Using CP2K with rev-vdW-DF2, we computed the density, maximum zone-centre phonon frequency without LO shift, density of states near the Fermi level and mean nearest-neighbour distance of 7 crystals that contain sulfur. The table gives the values.

```json
[
  {"crystal": "ReMoS4", "structure": "P-6m2", "density (g/cm³)": 6.347, "max. phonon at Γ, no LO shift (cm⁻¹)": 452, "DOS within 0.2 eV of the Fermi level (states/eV per atom)": 0.63, "mean nearest-neighbour distance (Å)": 2.41},
  {"crystal": "PtMoS4", "structure": "P2/m", "density (g/cm³)": 6.228, "max. phonon at Γ, no LO shift (cm⁻¹)": 350, "DOS within 0.2 eV of the Fermi level (states/eV per atom)": 0.56, "mean nearest-neighbour distance (Å)": 2.42},
  {"crystal": "PtMoS4", "structure": "C2/m", "density (g/cm³)": 6.247, "max. phonon at Γ, no LO shift (cm⁻¹)": 354, "DOS within 0.2 eV of the Fermi level (states/eV per atom)": 0.53, "mean nearest-neighbour distance (Å)": 2.42},
  {"crystal": "WS2", "structure": "P6_3mc", "density (g/cm³)": 7.692, "max. phonon at Γ, no LO shift (cm⁻¹)": 381, "DOS within 0.2 eV of the Fermi level (states/eV per atom)": 0.37, "mean nearest-neighbour distance (Å)": 2.43},
  {"crystal": "WSnSe2S2", "structure": "P-6m2", "density (g/cm³)": 6.675, "max. phonon at Γ, no LO shift (cm⁻¹)": 403, "DOS within 0.2 eV of the Fermi level (states/eV per atom)": 0.34, "mean nearest-neighbour distance (Å)": 2.66},
  {"crystal": "ZrSnSe2S2", "structure": "P2/m", "density (g/cm³)": 4.824, "max. phonon at Γ, no LO shift (cm⁻¹)": 297, "DOS within 0.2 eV of the Fermi level (states/eV per atom)": 0.24, "mean nearest-neighbour distance (Å)": 2.65},
  {"crystal": "GeSeS", "structure": "C2/m", "density (g/cm³)": 4.652, "max. phonon at Γ, no LO shift (cm⁻¹)": 330, "DOS within 0.2 eV of the Fermi level (states/eV per atom)": 0.15, "mean nearest-neighbour distance (Å)": 2.51}
]
```

On the whole, the density tended to be higher where the maximum zone-centre phonon frequency without LO shift was higher. Comparing ReMoS4 with WS2 gave an exception. ReMoS4 had a higher maximum zone-centre phonon frequency without LO shift, 452 cm⁻¹ against 381 cm⁻¹, and still a density that was lower, 6.347 g/cm³ against 7.692 g/cm³.